We calculated the band gaps of 10 crystals of three elements with LDA, using SIESTA 5.4.2, and collected the results in this table. The structures used here come from an earlier relaxation with r2SCAN. The mean atomic mass column comes straight from the chemical formula, not from the calculations.

| crystal | structure | band gap (eV) | mean atomic mass (u) |
|---|---|---|---|
| Ga2BiSb | P-4m2 | 0.00 | 117.5 |
| TaNbMo6 | P4/mmm | 0.00 | 106.2 |
| SrPdGe3 | I4mm | 0.00 | 82.4 |
| TaAlFe2 | Heusler | 0.16 | 79.9 |
| Nb5MoN6 | P-6m2 | 0.00 | 53.7 |
| ZrTiN | Pmn2_1 | 0.00 | 51.0 |
| MnRh2O4 | spinel | 0.57 | 46.4 |
| Ti3GeO8 | P312 | 3.47 | 28.7 |
| SiGeO4 | P321 | 3.85 | 27.5 |
| B6PN5 | Cm | 1.31 | 13.8 |

The mean band gap is 2.63 eV across the 3 crystals that contain oxygen, compared with 0.21 eV across the others. Crystals with a higher mean atomic mass tend to have a smaller band gap. TaAlFe2 doesn't follow this tendency: its mean atomic mass is higher than that of ZrTiN (79.9 u against 51.0 u), yet its band gap is larger (0.16 eV against 0.00 eV). With LDA, calculated band gaps usually come out smaller than the measured values.